## Calculated band gaps of crystals of three elements

The following table gives calculated band gaps for 9 crystals of three elements. The calculations used revPBE as implemented in SIESTA 5.4.2. The geometries used here come from an earlier relaxation with r2SCAN. The mean atomic mass is given by the composition alone and requires no calculation of the crystal.

| crystal | structure | band gap (eV) | mean atomic mass (u) |
|---|---|---|---|
| AlGaAu | half-Heusler | 0.000 | 98 |
| Hf3TiO8 | P2/m | 2.335 | 59 |
| CdSnO3 | R-3 | 1.239 | 56 |
| WSiC2 | P-4m2 | 0.000 | 59 |
| Y4As2Te3 | P-43m | 0.292 | 99 |
| Hf3GeO8 | P2/m | 2.607 | 61 |
| ZrNb2N3 | P4/mmm | 0.000 | 53 |
| NiSnO3 | R3c | 0.473 | 45 |
| KNbSe3 | R3m | 0.190 | 74 |

The mean band gap is 1.663 eV for the 4 crystals that contain oxygen and 0.096 eV for all other crystals in the table. No consistent trend connects the mean atomic mass with the band gap in this table.